Calculations with PBE in GPAW gave the band gaps shown below for 8 crystals of space group Pm. Structural relaxation was done separately, with LDA, prior to these calculations. No calculation is needed for the mean atomic mass, which follows from the formula.

```
crystal      mean atomic mass (u)  band gap (eV)
BaCaZr2O6                   45.59          3.161
GaAlN2                      31.18          3.113
Zn3BeCd4S8                  56.95          1.710
Zn3BeCd4Te8                104.72          1.174
Zn3BeCd4Se8                 80.41          1.063
Zn3BeCd4O8                  48.92          0.190
PdIr3Si3Ge                 105.00          0.000
Ni2PdIrGe4                  88.32          0.000
```

As a rule, the mean atomic mass is lower for the crystals whose band gap is larger. The tendency does not hold for Zn3BeCd4Te8 and Zn3BeCd4O8. Although Zn3BeCd4Te8 has the larger band gap, 1.174 eV against 0.190 eV, its mean atomic mass of 104.72 u is higher than the 48.92 u of Zn3BeCd4O8.